The values of maximum atomic spin moment and band gap on the k-point mesh shown here for 18 crystals that contain tin come from r2SCAN calculations carried out in VASP 6.6.1. Before these calculations, all structures had been relaxed using PBE+U. Gaps under 0.1 eV are given as zero.

| crystal | max. spin moment of an atom (μB) | gap on the k-point mesh (eV) |
|---|---|---|
| MnSnF4 (C2/c) | 4.6 | 3.44 |
| Fe4Sn2O9F2 (C2/m) | 4.0 | 1.59 |
| NiSn2B2O6 (P2_1/c) | 1.7 | 0.77 |
| Mn4Fe3SnO12 (Im-3) | 4.0 | 0.00 |
| Ni7SnO12 (R-3) | 1.6 | 0.44 |
| K3MnSn2O7 (C2/c) | 3.6 | 1.74 |
| SrNi3Sn4O12 (Im-3) | 1.7 | 1.20 |
| MnSnBiO5 (C2/m) | 1.7 | 0.81 |
| VCoSnO4 (Imma) | 2.5 | 0.00 |
| Co3Sn2O8 (P2_1/c) | 2.9 | 0.00 |
| NaMn2SnF9 (C2/c) | 3.8 | 0.42 |
| V3Sn2O9 (Cc) | 1.0 | 0.62 |
| La3VSnO8 (Cmcm) | 0.0 | 2.14 |
| CoAuSnF7 (Cmcm) | 2.8 | 0.11 |
| RbCoSnF7 (Cmcm) | 2.8 | 1.66 |
| Ni2Sn2PbO8 (R-3m) | 1.7 | 0.00 |
| Mn3SnP4O16 (Pm) | 4.5 | 0.00 |
| Li10CoSn3O12 (C2) | 2.7 | 1.70 |

The table shows no clear relationship between the band gap on the k-point mesh and the maximum atomic spin moment.